**Table of minimum direct gaps for crystals that contain cadmium**

For 14 crystals that contain cadmium I calculated the minimum direct gaps with HSEsol, using VASP 6.6.1. The results are in the table below. I used structures that had already been relaxed with PBE. The mean atomic mass column comes from the chemical formula alone.

| crystal | mean atomic mass (u) | minimum direct gap (eV) |
|---|---|---|
| CdHgTeSe (P3m1) | 129.89 | 0.198 |
| ZnCd4TeSe4 (R3m) | 95.85 | 0.628 |
| Cd2TeSe (R3m) | 107.85 | 0.860 |
| Cd4HgTe5 (Imm2) | 128.82 | 0.904 |
| CdPbTeSe (R3m) | 131.55 | 1.238 |
| ZnCdO2 (P3m1) | 52.45 | 1.327 |
| Cd2SeS (P3m1) | 83.96 | 1.518 |
| Zn2Cd2SeS3 (P3m1) | 66.34 | 1.532 |
| Cd2SeS (P-4m2) | 83.96 | 1.553 |
| CdO (rock salt) | 64.20 | 1.919 |
| MgCdSe2 (P3m1) | 73.66 | 2.135 |
| K2CdSiSe4 (I-4) | 66.82 | 2.829 |
| CdPtF6 (R-3) | 52.68 | 4.134 |
| Li6CdCl8 (Fm-3m) | 29.18 | 5.517 |

Of all entries, Li6CdCl8 has the largest minimum direct gap, at 5.517 eV, and CdHgTeSe has the smallest, at 0.198 eV. Crystals with a larger minimum direct gap mostly have a lower mean atomic mass, though not in every case.

MgCdSe2 does not fit the trend. Compared with ZnCdO2, its minimum direct gap is larger (2.135 eV against 1.327 eV), while its mean atomic mass is higher (73.66 u against 52.45 u). CdPbTeSe and ZnCd4TeSe4 likewise do not fit. Of the two, CdPbTeSe has the larger minimum direct gap, 1.238 eV as opposed to 0.628 eV, yet I get a mean atomic mass of 131.55 u for CdPbTeSe, which is higher than the 95.85 u of ZnCd4TeSe4. The 5 crystals that contain tellurium have a mean minimum direct gap of 0.766 eV. The others average 2.496 eV.